## Maximum zone-centre phonon frequency without LO shift, volume per atom and minimum optical phonon frequency: values for crystals that contain vanadium

Listed here are 12 crystals that contain vanadium with their maximum zone-centre phonon frequency without LO shift, volume per atom and minimum optical phonon frequency. The values were calculated with PET-MAD-S 1.6, using UPET 0.3.1. The column of mean atomic mass is fixed by the formula of each crystal and is not a computed result.

| crystal | structure | max. phonon at Γ, no LO shift (cm⁻¹) | volume per atom (Å³) | min. optical phonon at Γ (cm⁻¹) | mean atomic mass (u) |
|---|---|---|---|---|---|
| HfTi2VN4 | Pmm2 | 715.0 | 9.8 | 188.2 | 47.6 |
| TaVC2 | P6_3mc | 701.7 | 12.1 | 85.8 | 64.0 |
| TiVC | R3m | 681.7 | 12.0 | 257.4 | 36.9 |
| Ti2VSiC2 | P6_3mc | 642.9 | 11.5 | 96.0 | 33.1 |
| Zr2VCN2 | P3m1 | 626.5 | 11.2 | 130.2 | 45.6 |
| ZrVSi2 | Pmc2_1 | 467.6 | 15.4 | 136.9 | 49.6 |
| LiVS3 | R3c | 453.7 | 17.7 | 112.3 | 30.8 |
| NbVSi2 | Pmmm | 438.1 | 14.4 | -163.2 | 50.0 |
| Zr2NbVSi4 | Pmmm | 373.3 | 16.3 | -139.3 | 54.8 |
| TaVRe2 | P2/m | 250.8 | 15.1 | 99.0 | 151.1 |
| VPtIrRe | Pmm2 | 239.4 | 14.1 | 93.0 | 156.1 |
| HfV2 | cubic Laves | 139.8 | 16.3 | -53.5 | 93.5 |

As a rule, though not without exceptions, the crystals whose maximum zone-centre phonon frequency without LO shift is higher have the smaller volume per atom. The tendency does not hold for LiVS3 and VPtIrRe. With a maximum zone-centre phonon frequency without LO shift of 453.7 cm⁻¹, LiVS3 exceeds VPtIrRe (239.4 cm⁻¹), while its volume per atom of 17.7 Å³ is larger than the 14.1 Å³ of VPtIrRe. The 4 crystals that contain carbon have a mean maximum zone-centre phonon frequency without LO shift of 663.2 cm⁻¹, against 384.7 cm⁻¹ for the others. Of the crystals listed, HfTi2VN4 has the highest maximum zone-centre phonon frequency without LO shift, at 715.0 cm⁻¹, and HfV2 the lowest, at 139.8 cm⁻¹. Negative entries in the phonon table should be read as imaginary frequencies. Where one occurs, the structure is not stable in the form given.